You'll find 12 crystals that contain germanium listed below together with their density and volume per atom, each calculated with PBEsol using VASP 6.6.1.

```
crystal                density (g/cm³)  volume per atom (Å³)
Ni3IrSi3Ge (R3)                  9.041                12.057
CoNiGe2 (P2_1)                   8.925                12.228
Si4GeC3 (Pmm2)                   3.745                12.248
CoSiGe (half-Heusler)            6.555                13.480
BaGe6N8 (Imm2)                   5.503                13.784
GaPd4Ge (P-6m2)                 10.857                14.479
Ti2Pt2SiGe (Pmn2_1)             10.868                14.938
TiGe2 (Fddd)                     6.851                15.604
TiTaGe2 (R-3m)                   9.053                17.154
ZrTiGe (Cmcm)                    6.558                17.869
Li2GePbS4 (I-4)                  3.721                23.535
Cu4GeSnTe6 (Cm)                  6.181                27.116
```

The density is highest for Ti2Pt2SiGe, at 10.868 g/cm³, and lowest for Li2GePbS4, at 3.721 g/cm³. Comparing volume per atom with density across these crystals, I find no recognisable pattern. For reference, the density is simply the average atomic mass over the volume per atom. If you take the mass in u and the volume in Å³, a factor of 1.6605 converts the result to g/cm³.